Computed values of electron affinity, ionisation energy and band gap for sheets that contain gallium

The electron affinity, ionisation energy and band gap of 6 sheets that contain gallium were obtained from r2SCAN calculations run in VASP 6.6.1, and the results are tabulated here. Structural relaxation had been done beforehand with r2SCAN+D3(BJ).

```
crystal              form  electron affinity (eV)  ionisation energy (eV)  band gap (eV)
GaIn2Se3         2 layers                    4.20                    5.83            1.6
GaIn5Te3Se3  single layer                    3.94                    5.84            1.9
Ga2NiS4          2 layers                    3.73                    4.85            1.1
Ga4TeSe3         2 layers                    3.70                    5.40            1.7
GaSe             2 layers                    3.62                    5.34            1.7
Ga2SeS       single layer                    3.53                    6.23            2.7
```

The band gap tended to follow the ionisation energy. Crystals whose ionisation energy was higher generally showed a larger band gap. One counterexample was GaIn2Se3, whose ionisation energy of 5.83 eV was higher than that of GaSe, at 5.34 eV. Its band gap, 1.6 eV, was nevertheless smaller than the 1.7 eV found for GaSe. The largest band gap in the table, 2.7 eV, was found for Ga2SeS. The smallest, 1.1 eV, was found for Ga2NiS4.